# Calculated maximum shift of a host atom and outward shift of the neighbours of hafnium vacancies in crystals that contain oxygen

Below you will find 13 hafnium vacancies in crystals that contain oxygen, each with its maximum shift of a host atom and outward shift of the neighbours. These numbers were calculated, not measured: the method is PET-OMat-S, and the program is UPET.

```
crystal	crystal structure	defect	max. shift of a host atom (Å)	mean outward shift of neighbours (Å)
ZrHfO4	I4_1/a	Hf vacancy, cell of 23 atoms	0.2	0.19
BaSr2Hf3O9	P4/mmm	Hf vacancy (site 1 of 2), cell of 29 atoms	0.2	0.07
HfNb2O6	P4_2/mnm	Hf vacancy, cell of 35 atoms	0.4	0.16
HfPbO3	Pbam	Hf vacancy, cell of 39 atoms	0.8	0.24
Ba2ZrHfO6	Fm-3m	Hf vacancy, cell of 39 atoms	0.1	0.10
ZrHf3O8	P2/m	Hf vacancy (site 2 of 2), cell of 23 atoms	0.5	0.21
Hf2TiVO8	Pm	Hf vacancy (site 2 of 2), cell of 23 atoms	1.0	0.34
HfNiO3	R-3	Hf vacancy, cell of 39 atoms	0.3	0.21
HfSnO4	Cmmm	Hf vacancy, cell of 23 atoms	0.2	0.15
HfNbO4	P-42_1m	Hf vacancy, cell of 23 atoms	0.3	0.19
HfGeO4	Cmmm	Hf vacancy, cell of 23 atoms	0.2	0.12
Hf2TiGeO8	Cm	Hf vacancy (site 1 of 2), cell of 35 atoms	0.6	0.20
HfWO5	Pmma	Hf vacancy, cell of 27 atoms	0.4	0.08
```

- Crystals with a larger outward shift of the neighbours mostly have a larger maximum shift of a host atom as well.
- The Hf vacancy in ZrHfO4 and the Hf vacancy in HfWO5 go against this. With 0.19 Å, the Hf vacancy in ZrHfO4 has the larger outward shift of the neighbours (for the Hf vacancy in HfWO5 it is 0.08 Å), but the maximum shift of a host atom of the Hf vacancy in ZrHfO4, 0.2 Å, is smaller than that of the Hf vacancy in HfWO5, 0.4 Å.
- Of all the crystals in the table, the Hf vacancy in Hf2TiVO8 has the largest maximum shift of a host atom, 1.0 Å, and the Hf vacancy in Ba2ZrHfO6 has the smallest, 0.1 Å.